# Calculated electron affinity and minimum direct gap of films with (001) faces that contain oxygen

This table gives electron affinity and minimum direct gap for 9 films with (001) faces that contain oxygen. None of these values are measured. They come from HSE06@PBE calculations carried out in GPAW. We took the structures as relaxed with PBEsol and did not relax them again.

<table>
<tr><th>crystal</th><th>crystal structure</th><th>film</th><th>electron affinity (eV)</th><th>minimum direct gap (eV)</th></tr>
<tr><td>BaSrPdO3(001)</td><td>–</td><td>13 Å, Ba at the surface</td><td>1.5</td><td>2.29</td></tr>
<tr><td>AlGaO3(001)</td><td>C2/m</td><td>16.7 Å</td><td>4.3</td><td>3.73</td></tr>
<tr><td>SrO(001)</td><td>rock salt</td><td>12.8 Å</td><td>1.0</td><td>3.84</td></tr>
<tr><td>LiGaO2(001)</td><td>P4_12_12</td><td>8.0 Å</td><td>3.3</td><td>4.37</td></tr>
<tr><td>ZrO2(001)</td><td>rutile</td><td>4.8 Å</td><td>1.5</td><td>4.37</td></tr>
<tr><td>KBrO4(001)</td><td>I4_1/a</td><td>13.0 Å</td><td>3.8</td><td>5.20</td></tr>
<tr><td>SiGeO4(001)</td><td>P2_1/c</td><td>4.7 Å</td><td>3.3</td><td>6.27</td></tr>
<tr><td>SiO2(001)</td><td>C2/c</td><td>3.4 Å</td><td>3.1</td><td>6.74</td></tr>
<tr><td>KClO4(001)</td><td>Pnma</td><td>7.3 Å</td><td>1.2</td><td>7.65</td></tr>
</table>

For this set of crystals, the minimum direct gap does not follow the electron affinity in any obvious way.